For 12 films with (100) faces, we calculated ionisation energy, band gap and electron affinity with PBE as implemented in VASP 6.6.1, and the results are collected below. For the structures, we relied on a prior relaxation with PBEsol.

```
crystal	crystal structure	film	ionisation energy (eV)	band gap (eV)	electron affinity (eV)
Cs3I2Br(100)	Cmmm	15.7 Å	4.766	3.4	1.4
HfO2(100)	P4_2/nmc	7.1 Å	5.740	3.7	2.0
Si3Ge2(100)	C2/m	9.8 Å, H-capped	4.376	1.0	3.4
MgGeN2(100)	Pna2_1	13.7 Å	4.823	1.4	3.4
SiGe4Sn(100)	Imm2	6.1 Å, H-capped	4.580	1.1	3.5
Si3Ge(100)	Fmm2	9.7 Å, H-capped	4.655	1.0	3.7
Al2GaAs3(100)	I-4m2	4.0 Å	5.476	1.8	3.7
PbBr2(100)	rutile	17.6 Å	6.539	2.6	3.9
AlInO3(100)	C2/m	18.9 Å	6.628	2.6	4.0
LaSbTe(100)	P4/nmm	8.7 Å	4.302	0.1	4.2
Hf3SiO8(100)	Cmmm	9.9 Å	6.372	1.8	4.5
GaInO3(100)	C2/m	19.0 Å	6.629	1.8	4.8
```

At one end of the band gap range we find HfO2(100) with 3.7 eV, and at the other end LaSbTe(100) with 0.1 eV. There is a clear tendency in the table for a larger band gap to come with a higher ionisation energy.

Look at Cs3I2Br(100) and Hf3SiO8(100) to see that the rule is not strict: Cs3I2Br(100) has a larger band gap (3.4 eV against 1.8 eV), but a lower ionisation energy (4.766 eV against 6.372 eV). Taking the 4 crystals that contain germanium on their own gives a mean band gap of 1.1 eV, against 2.2 eV for the others.